Each row of the table is one of 14 films with (111) faces. The work function and density of states near the Fermi level are given for each. The calculations used r2SCAN and were run in GPAW 26.7.0. All structures had already been relaxed with PBE. The calculations here used those structures.

```
crystal,crystal structure,film,work function (eV),DOS within 0.2 eV of the Fermi level (states/eV per atom)
Au(111),fcc,14.4 Å,5.203,0.281
Ag(111),fcc,14.4 Å,4.388,0.281
Be2B(111),–,"11 Å, Be at the surface",4.496,0.289
NiSi2(111),fluorite,15.7 Å,4.708,0.312
Cu(111),fcc,4.2 Å,4.751,0.336
AlAg(111),–,"10 Å, Al at the surface",4.255,0.356
MnBe3B2(111),–,"11 Å, Mn at the surface",3.595,0.365
Cu3Pd2(111),–,"10 Å, Pd at the surface",5.170,0.379
Ga2Au(111),antifluorite,14.3 Å,4.354,0.385
GaInAu(111),–,"7 Å, In at the surface",3.955,0.399
NbZn3(111),Cu3Au type,9.1 Å,4.259,0.616
TiH2(111),–,"8 Å, H at the surface",4.094,0.640
Nb2Zn3Ir3(111),–,"9 Å, Ir at the surface",5.085,0.654
Ir(111),fcc,11.2 Å,5.550,1.098
```

Now compare density of states near the Fermi level and work function. In this table there is no clear relation between them.